## Calculated electron affinity and mean nearest-neighbour distance of sheets that contain molybdenum

We calculate the electron affinity and mean nearest-neighbour distance of 9 sheets that contain molybdenum with PBE+D3(BJ), using the unnamed plane-wave code, and collect the results in the table below.

```
crystal           form  electron affinity (eV)  mean nearest-neighbour distance (Å)
MoTeSe        4 layers                    3.68                               2.5970
WMoSe4        5 layers                    3.98                               2.5299
MoSe2         3 layers                    4.03                               2.5274
MoSeS     single layer                    3.96                               2.4421
W4MoS10   single layer                    3.88                               2.4079
WMoS4     single layer                    4.02                               2.4049
MoS2          4 layers                    4.35                               2.4003
WMoO4         5 layers                    5.36                               2.0298
CdMoTeO6  single layer                    4.77                               1.8740
```

- WMoO4 has the largest electron affinity in the table, 5.36 eV, and MoTeSe has the smallest, 3.68 eV.
- You can see a tendency for the electron affinity to be smaller where the mean nearest-neighbour distance is larger.
- Compare WMoSe4 and W4MoS10: the mean nearest-neighbour distance is 2.5299 Å for WMoSe4 and 2.4079 Å for W4MoS10, while the electron affinity is 3.98 eV and 3.88 eV. So WMoSe4 has the larger mean nearest-neighbour distance but a larger electron affinity.
- If you average the electron affinity over the 4 crystals that contain selenium, you get 3.91 eV. For the remaining crystals you get 4.48 eV.